### Density and lattice parameter a of crystals of space group R-3m that contain tellurium

The table below gives density and lattice parameter a for 8 crystals of space group R-3m that contain tellurium, calculated with CHGNet 0.3.0+D3(BJ) using the chgnet package. No calculation went into the mean atomic mass. It is derived from the formula of each crystal.

```json
[
  {"crystal": "MnBi2Te2Se2", "density (g/cm³)": 7.6, "mean atomic mass (u)": 126.6, "a (Å)": 4.066},
  {"crystal": "Sb2Te2Se", "density (g/cm³)": 6.4, "mean atomic mass (u)": 115.5, "a (Å)": 4.186},
  {"crystal": "MnBi2Te4", "density (g/cm³)": 7.7, "mean atomic mass (u)": 140.5, "a (Å)": 4.216},
  {"crystal": "Sb2Te3", "density (g/cm³)": 6.6, "mean atomic mass (u)": 125.3, "a (Å)": 4.227},
  {"crystal": "Bi2Te2S", "density (g/cm³)": 7.7, "mean atomic mass (u)": 141.0, "a (Å)": 4.232},
  {"crystal": "Bi2Te2Se", "density (g/cm³)": 7.9, "mean atomic mass (u)": 150.4, "a (Å)": 4.309},
  {"crystal": "Bi2TeI", "density (g/cm³)": 7.8, "mean atomic mass (u)": 168.1, "a (Å)": 4.322},
  {"crystal": "Bi2Te3", "density (g/cm³)": 7.9, "mean atomic mass (u)": 160.2, "a (Å)": 4.335}
]
```

As a rule, the lattice parameter a is larger where the mean atomic mass is higher. This is a tendency, not a strict law. MnBi2Te2Se2 and Sb2Te2Se go against this tendency. MnBi2Te2Se2 has the higher mean atomic mass of the two (126.6 u against 115.5 u), yet its lattice parameter a (4.066 Å) is smaller than that of Sb2Te2Se (4.186 Å).

The largest lattice parameter a here is that of Bi2Te3, 4.335 Å, and the smallest is that of MnBi2Te2Se2, 4.066 Å. Of the crystals in the table, 3 contain selenium. Their lattice parameter a averages 4.187 Å, while the other crystals average 4.266 Å.